Using Quantum ESPRESSO and the PBE method, we computed the mean nearest-neighbour distance and minimum direct gap for 6 crystals of space group Fd-3m, and the table gathers them in one place. One column is different in kind: the mean atomic mass is simply worked out from the formula of each crystal.

```
crystal   mean nearest-neighbour distance (Å)  mean atomic mass (u)  minimum direct gap (eV)
KAlO2                                  2.1482                 24.52                    2.937
Sc2Ti2O7                               1.9977                 27.06                    2.362
Y2Ti2O7                                2.0333                 35.05                    2.830
LiRhO2                                 2.1130                 35.46                    1.336
La2Ti2O7                               2.0769                 44.14                    2.859
CsAlO2                                 2.1848                 47.97                    4.299
```

The largest mean nearest-neighbour distance belongs to CsAlO2 (2.1848 Å), while Sc2Ti2O7 has the smallest (1.9977 Å). Crystals with a larger mean nearest-neighbour distance tend to have a larger minimum direct gap as well. One exception is LiRhO2. Its mean nearest-neighbour distance of 2.1130 Å is larger than the 2.0333 Å of Y2Ti2O7, but its minimum direct gap, at 1.336 eV, is smaller than that of Y2Ti2O7, at 2.830 eV. Along Sc2Ti2O7 1.9977 Å, Y2Ti2O7 2.0333 Å, La2Ti2O7 2.0769 Å, which differ only in one element taken from successive rows of the same group, the mean nearest-neighbour distance increases throughout.